Here 15 films that contain germanium are set out with their density of states near the Fermi level, surface energy and work function. None of these figures is measured: each was computed with PBE in GPAW 26.7.0.

```
crystal          crystal structure    film  DOS within 0.2 eV of the Fermi level (states/eV per atom)  surface energy (J/m²)  work function (eV)
ZrGe(100)                     Pnma  14.2 Å                                                      0.523                  2.009                2.78
NbGe2(0001)                 P6_222  11.4 Å                                                      0.785                  1.753                4.23
CoNiSiGe(010)               P2_1/m   9.7 Å                                                      0.493                  1.752                4.63
TiTaSiGe(100)                 Pmmn   7.2 Å                                                      0.560                  1.736                4.02
Rh2SiGe(100)                Pmn2_1   4.8 Å                                                      0.783                  1.558                4.76
WGe2(101)                   I4/mmm   9.3 Å                                                      0.419                  1.427                4.71
MnNiGe(11-20)             P6_3/mmc   8.2 Å                                                      0.781                  1.412                4.63
Ti2SiGe(110)                  P2/m   4.5 Å                                                      0.740                  1.166                4.52
YGe(010)                      Cmcm   5.4 Å                                                      1.001                  0.988                2.66
SrSc2HfGe2(100)               I4mm   6.3 Å                                                      1.186                  0.981                3.29
Si2Ge3C3(11-20)               P3m1   4.9 Å                                                      0.256                  0.918                4.51
Ni2SiGe(110)                  Pmm2   4.6 Å                                                      0.403                  0.816                4.75
SiGe2Pb(11-20)                 R3m  10.6 Å                                                      0.336                  0.588                4.54
CoGe2(10-10)             CdI2 type   5.3 Å                                                      0.742                  0.371                4.55
GeSn2Pb(11-20)                P3m1   6.9 Å                                                      0.350                  0.256                4.18
```

In this table there is no clear relation between the density of states near the Fermi level and the work function. Looking down the work function column, the values run from 2.66 eV for YGe(010) up to 4.76 eV for Rh2SiGe(100).